# Films with (100) faces that contain oxygen compared by ionisation energy, band gap and electron affinity

For 16 films with (100) faces that contain oxygen, we calculated ionisation energy, band gap and electron affinity with HSE06, using the unnamed plane-wave code. The results are given in the following table.

| crystal | crystal structure | film | ionisation energy (eV) | band gap (eV) | electron affinity (eV) |
|---|---|---|---|---|---|
| SiO2(100) | rutile | 8.4 Å | 10.0 | 6.81 | 3.2 |
| ScHfTaO6(100) | P4_2nm | 7.2 Å | 8.7 | 5.06 | 3.7 |
| BiVO4(100) | I4_1/amd | 7.3 Å | 8.2 | 4.46 | 3.7 |
| TeO2(100) | P4_12_12 | 12.1 Å | 6.4 | 4.13 | 2.3 |
| Ga2O3(100) | Pbcn | 11.0 Å | 7.5 | 4.04 | 3.5 |
| SrO2(100) | Cmcm | 12.9 Å | 5.1 | 3.94 | 1.1 |
| Ba2ZrO4(100) | I4/mmm | 4.2 Å | 4.7 | 3.83 | 0.9 |
| BaY2NiO5(100) | Immm | 3.7 Å | 5.0 | 3.51 | 1.5 |
| Sr2TiO4(100) | I4/mmm | 9.7 Å | 4.8 | 3.32 | 1.5 |
| Ba2Cu2O3(100) | C2/m | 12.9 Å | 4.4 | 3.19 | 1.2 |
| ZnGeO3(100) | Pnma | 5.1 Å | 7.3 | 3.14 | 4.2 |
| Ca2SnO4(100) | Pbam | 8.6 Å | 6.5 | 2.95 | 3.6 |
| Pb3O4(100) | Pbam | 13.6 Å | 6.6 | 2.29 | 4.3 |
| Bi2SO2(100) | Pnnm | 5.7 Å | 5.8 | 2.03 | 3.7 |
| Sr2ZnCu2S2O2(100) | I4/mmm | 7.9 Å | 4.7 | 1.89 | 2.9 |
| Ca2PtO4(100) | Pbam | 11.4 Å | 5.2 | 1.62 | 3.6 |

Among these crystals, Pb3O4(100) has the largest electron affinity (4.3 eV), while Ba2ZrO4(100) has the smallest (0.9 eV). When the crystals are compared pairwise, the one with the larger electron affinity mostly has the higher ionisation energy too.

Against this trend, Pb3O4(100) has a larger electron affinity than SiO2(100) (4.3 eV versus 3.2 eV), and still the ionisation energy of Pb3O4(100) is lower: 6.6 eV against 10.0 eV. The mean electron affinity is 3.2 eV for the crystals outside the group of 3 that contain barium, and 1.2 eV within that group.